**Computed values for films with (100) faces that contain nitrogen: work function and density of states near the Fermi level**

Below, 7 films with (100) faces that contain nitrogen are compared by their work function and density of states near the Fermi level, each calculated with PBEsol as implemented in CP2K 2026.2. Before these calculations, all structures were relaxed with PBE.

| crystal | crystal structure | film | work function (eV) | DOS within 0.2 eV of the Fermi level (states/eV per atom) |
|---|---|---|---|---|
| Zr2HfN3(100) | C2/m | 20.6 Å | 2.493 | 0.34 |
| Ti2NbN3(100) | C2/m | 6.5 Å | 2.930 | 0.42 |
| Hf2CN(100) | C2/m | 9.7 Å | 3.288 | 0.37 |
| Zr3Ti2N5(100) | C2/m | 3.5 Å | 3.344 | 0.66 |
| Ti3MoN2(100) | Imm2 | 6.3 Å | 3.485 | 0.78 |
| TaMoN(100) | P4/nmm | 4.6 Å | 4.224 | 0.71 |
| TaWN2(100) | Imm2 | 5.8 Å | 4.566 | 0.61 |

Of all entries, Ti3MoN2(100) shows the highest density of states near the Fermi level, 0.78 states/eV per atom, and Zr2HfN3(100) the lowest, 0.34 states/eV per atom. The work function and the density of states near the Fermi level tend to rise together, with a larger work function generally accompanied by a higher density of states near the Fermi level. Still, there are departures from the trend, such as TaWN2(100) and Ti3MoN2(100). Here TaWN2(100) has the larger work function, at 4.566 eV against 3.485 eV, while its density of states near the Fermi level is lower, at 0.61 states/eV per atom against 0.78 states/eV per atom. Although Hf2CN(100) and Zr3Ti2N5(100) are almost identical in work function (3.288 eV versus 3.344 eV), they differ noticeably in density of states near the Fermi level (0.37 states/eV per atom versus 0.66 states/eV per atom).